Table of substitution energy, distance to the site's neighbours and change in volume per atom for silicon-doped crystals

The following values of substitution energy, distance to the site's neighbours and change in volume per atom for 6 silicon-doped crystals are calculated, not measured. The calculations used PBEsol as implemented in CP2K 2026.2.

| crystal | crystal structure | defect | substitution energy (eV) | mean distance to neighbours (Å) | change in volume (%) |
|---|---|---|---|---|---|
| CaCuP | P6_3/mmc | Si-doped, cell of 24 atoms | 1.42 | 2.326 | 1.18 |
| AlIn3P4 | P-43m | Si-doped, cell of 32 atoms | 1.85 | 2.315 | -0.11 |
| Hf2Ge | I4/mcm | Si-doped, cell of 24 atoms | -0.34 | 2.761 | -0.55 |
| AlIn2AsP2 | P3m1 | Si-doped, cell of 24 atoms | 1.26 | 2.555 | -0.61 |
| Ge3Sn | R3m | Si-doped, +0.5% biaxial strain in the (0001) plane, cell of 28 atoms | 0.14 | 2.472 | -0.28 |
| As3P | R-3m | Si-doped, cell of 32 atoms | 0.11 | 2.479 | -1.00 |

The distance to the site's neighbours is largest for Si-doped Hf2Ge, at 2.761 Å, and smallest for Si-doped AlIn3P4, at 2.315 Å. As a rule, though not always, a larger distance to the site's neighbours comes with a lower substitution energy. Si-doped AlIn2AsP2 and Si-doped Ge3Sn run against this trend. The distance to the site's neighbours of Si-doped AlIn2AsP2 is larger (2.555 Å versus 2.472 Å), while its substitution energy is higher (1.26 eV versus 0.14 eV). The energies listed are for neutral defects, and the atoms removed or added are exchanged with the pure elements.